Computed minimum direct gap and electron affinity for a set of films with (11-20) faces that contain phosphorus

Below are 9 films with (11-20) faces that contain phosphorus. For each one, Quantum ESPRESSO calculations at the PBE+D3(BJ) level give the minimum direct gap and electron affinity shown. The structures come from an earlier relaxation with PBE, not with the method used here.

| crystal | crystal structure | film | minimum direct gap (eV) | electron affinity (eV) |
|---|---|---|---|---|
| Al4AsP3(11-20) | R3m | 9.8 Å | 1.18 | 4.62 |
| Al5As3P2(11-20) | R3m | 8.0 Å | 1.48 | 4.25 |
| Al3As2P(11-20) | P3m1 | 8.0 Å | 1.42 | 4.25 |
| GaInAsP(11-20) | R3m | 12.4 Å | 0.94 | 4.12 |
| In2AsP(11-20) | R3m | 8.6 Å | 0.98 | 4.08 |
| Al2Ga2SbP2N(11-20) | – | 8 Å, N at the surface | 1.31 | 3.95 |
| AlGaSbP(11-20) | – | 8 Å, Sb at the surface | 1.19 | 3.87 |
| AlGaPN(11-20) | P3m1 | 7.0 Å | 1.46 | 3.79 |
| Al2Ga2BiSbP2(11-20) | – | 8 Å, Bi at the surface | 1.07 | 3.69 |

Al4AsP3(11-20) has the largest electron affinity in the table, 4.62 eV, and Al2Ga2BiSbP2(11-20) has the smallest, 3.69 eV. This set of crystals shows no clear link between electron affinity and minimum direct gap. The mean electron affinity is 4.26 eV for the 5 crystals that contain arsenic and 3.83 eV for the rest.